Listed below are 9 crystals of two elements. For each, the maximum zone-centre phonon frequency without LO shift and Young's modulus were obtained by calculation with r2SCAN+SOC in the unnamed plane-wave code.

```
crystal    structure  max. phonon at Γ, no LO shift (cm⁻¹)  Young's modulus (GPa)
CdTe        wurtzite                                141.80                   36.6
CdSe        wurtzite                                184.02                   40.8
CuAg            Pmmn                                199.65                   82.3
ZrZn2    cubic Laves                                267.78                  152.2
CdS         wurtzite                                295.45                   46.5
NbZn2    cubic Laves                                329.39                  240.1
TaZn2    cubic Laves                                338.29                  265.4
Al2Mo         P6/mmm                                426.11                  200.9
HfN        rock salt                                492.09                  415.1
```

The maximum zone-centre phonon frequency without LO shift ranges from 141.80 cm⁻¹ for CdTe to 492.09 cm⁻¹ for HfN. Crystals with a higher maximum zone-centre phonon frequency without LO shift tend to have a higher Young's modulus as well. The tendency does not hold for CdS and CuAg. With a maximum zone-centre phonon frequency without LO shift of 295.45 cm⁻¹, CdS exceeds CuAg (199.65 cm⁻¹), but the Young's modulus of CdS, 46.5 GPa, is lower than that of CuAg, 82.3 GPa.